**Computed maximum zone-centre phonon frequency without LO shift, minimum optical phonon frequency and mean nearest-neighbour distance for a set of crystals of two elements**

This table collects the maximum zone-centre phonon frequency without LO shift, minimum optical phonon frequency and mean nearest-neighbour distance of 10 crystals of two elements. The values come from PBEsol calculations carried out in VASP.

\begin{tabular}{lrrrr}
\hline
crystal & structure & max. phonon at Γ, no LO shift (cm⁻¹) & min. optical phonon at Γ (cm⁻¹) & mean nearest-neighbour distance (Å) \\
\hline
PrB6 & Pm-3m & 1323 & 168.47 & 1.83 \\
WO3 & P4/ncc & 1060 & -123.65 & 1.84 \\
NbC & WC type & 514 & 502.53 & 2.26 \\
Si7Ge & I-42m & 500 & 121.17 & 2.36 \\
Si9Sn & Imm2 & 498 & 70.19 & 2.37 \\
NbNi3 & I4/mmm & 245 & 182.02 & 2.54 \\
RbSe2 & I4/mmm & 318 & 54.34 & 2.64 \\
ThCu2 & P6/mmm & 196 & 127.82 & 2.68 \\
TaRe2 & I4/mmm & 200 & 121.57 & 2.72 \\
HfAg & P4/nmm & 166 & 120.81 & 2.85 \\
\hline
\end{tabular}

The maximum zone-centre phonon frequency without LO shift and the mean nearest-neighbour distance broadly move in opposite directions across the table. An exception is RbSe2. With a higher maximum zone-centre phonon frequency without LO shift than NbNi3 (318 cm⁻¹ and 245 cm⁻¹), it has the larger mean nearest-neighbour distance (2.64 Å and 2.54 Å). No crystal in the table exceeds the mean nearest-neighbour distance of HfAg, which is 2.85 Å. None falls below that of PrB6, which is 1.83 Å. Some frequencies in the table are negative. These represent imaginary frequencies, and they indicate that the structure cannot remain stable in this form.